**Calculated longitudinal speed of sound, density and Debye temperature of crystals of three elements**

In UPET 0.3.1, with PET-OMat-S, the longitudinal speed of sound, density and Debye temperature were calculated for 18 crystals of three elements, and the table reports the results.

| crystal | structure | longitudinal speed of sound (km/s) | density (g/cm³) | elastic Debye temperature (K) |
|---|---|---|---|---|
| B3P2N | Cmc2_1 | 11.97 | 3.134 | 1191 |
| Ti2CrN3 | Immm | 8.61 | 5.634 | 762 |
| YSc2N3 | P-3m1 | 8.54 | 4.858 | 740 |
| ZrGeO4 | Pmn2_1 | 7.77 | 5.520 | 635 |
| Ru3OsP8 | C2/m | 7.32 | 6.934 | 589 |
| TiAl6W | C2/m | 6.77 | 5.303 | 543 |
| TiMoN2 | P4/mmm | 7.35 | 7.237 | 531 |
| Zr2Hf3N5 | I4/mmm | 6.19 | 11.046 | 503 |
| CrRu6Mo | Pmm2 | 6.34 | 11.363 | 482 |
| VMoAs2 | P3m1 | 6.01 | 7.785 | 462 |
| GaNi9Ge2 | P-3m1 | 5.74 | 9.043 | 450 |
| Ti2Ni3S2 | R-3m | 5.81 | 5.882 | 410 |
| Ca2PbN2 | I4/mmm | 5.11 | 5.819 | 383 |
| NiSnN2 | P3m1 | 5.44 | 6.530 | 330 |
| W2SiGe | Pmmm | 4.64 | 12.741 | 288 |
| Al3NiAg2 | P4/mmm | 4.57 | 6.515 | 268 |
| Pt2SiGe | P4mm | 4.08 | 12.934 | 250 |
| CrMoSb4 | P2 | 3.68 | 7.526 | 249 |

Crystals with a higher longitudinal speed of sound mostly have a higher Debye temperature as well. The tendency does not hold for TiMoN2 and Ru3OsP8. Of the two, TiMoN2 has the higher longitudinal speed of sound (7.35 km/s against 7.32 km/s), while its Debye temperature is lower: 531 K against 589 K. Averaged over the 7 crystals that contain nitrogen, the longitudinal speed of sound comes to 7.60 km/s. For the others the mean is 5.70 km/s.